### Crystals that contain tungsten compared by mean nearest-neighbour distance, density and formation energy

For 13 crystals that contain tungsten, we calculated mean nearest-neighbour distance, density and formation energy with WC, using GPAW. The results are given in the following table.

```
crystal,mean nearest-neighbour distance (Å),density (g/cm³),formation energy (eV/atom)
WSe3 (ReO3 type),2.449,5.95,0.2376
Ca2CoWO6 (Fm-3m),2.081,5.96,-2.2852
BaCaCoWO6 (F-43m),2.109,6.92,-2.3107
ReW3O12 (I4mm),1.826,7.06,-2.0715
Ba2CoWO6 (Fm-3m),2.132,7.83,-2.3685
WMoSi3Ge (Amm2),2.608,8.75,-0.3749
TaWMo2C4 (P-6m2),2.081,10.38,-0.0803
TaWSi2Ge2 (Cmmm),2.671,10.64,-0.2727
HfWSi (P3m1),2.552,12.32,0.0264
Ta2WB6 (R-3m),1.961,12.56,-0.4951
NbW (R-3m),2.749,13.50,0.3628
HfWC (P3m1),2.176,14.95,-0.4528
TaVW2 (Pmmm),2.724,15.99,-0.0554
```

Among these crystals, NbW has the highest formation energy (0.3628 eV/atom), while Ba2CoWO6 has the lowest (-2.3685 eV/atom). There is a general tendency for the mean nearest-neighbour distance to be larger in crystals whose formation energy is higher. Not every pair follows the rule. For Ta2WB6 the formation energy is -0.4951 eV/atom and for Ba2CoWO6 it is -2.3685 eV/atom, yet the mean nearest-neighbour distance of Ta2WB6 (1.961 Å) is smaller than that of Ba2CoWO6 (2.132 Å).